The table lists mean nearest-neighbour distance and Young's modulus for 7 crystals of space group Cm, calculated with PBEsol in GPAW. Only the mean atomic mass is not a calculated quantity, as it is set by the formula.

```json
[
  {"crystal": "Al4AsP3", "mean nearest-neighbour distance (Å)": 2.3807, "Young's modulus (GPa)": 112.19, "mean atomic mass (u)": 34},
  {"crystal": "Mg6BiAs3", "mean nearest-neighbour distance (Å)": 2.6785, "Young's modulus (GPa)": 52.18, "mean atomic mass (u)": 58},
  {"crystal": "TaNbP4", "mean nearest-neighbour distance (Å)": 2.4487, "Young's modulus (GPa)": 281.53, "mean atomic mass (u)": 66},
  {"crystal": "Ca2MgCd3Sb4", "mean nearest-neighbour distance (Å)": 2.9149, "Young's modulus (GPa)": 59.55, "mean atomic mass (u)": 93},
  {"crystal": "ZnBeTeS", "mean nearest-neighbour distance (Å)": 2.2527, "Young's modulus (GPa)": 94.33, "mean atomic mass (u)": 59},
  {"crystal": "AlIn2Sb2P", "mean nearest-neighbour distance (Å)": 2.5310, "Young's modulus (GPa)": 69.88, "mean atomic mass (u)": 89},
  {"crystal": "MgZn2Al3Sb3Te3", "mean nearest-neighbour distance (Å)": 2.6414, "Young's modulus (GPa)": 60.97, "mean atomic mass (u)": 82}
]
```

A higher Young's modulus mostly goes with a smaller mean nearest-neighbour distance. This does not hold for TaNbP4 and ZnBeTeS. Although TaNbP4 has the higher Young's modulus (281.53 GPa against 94.33 GPa), its mean nearest-neighbour distance of 2.4487 Å is larger than the 2.2527 Å of ZnBeTeS.

The highest Young's modulus belongs to TaNbP4 (281.53 GPa), the lowest to Mg6BiAs3 (52.18 GPa). Averaged over the 3 crystals that contain phosphorus, the Young's modulus is 154.53 GPa. For the rest it is 66.76 GPa.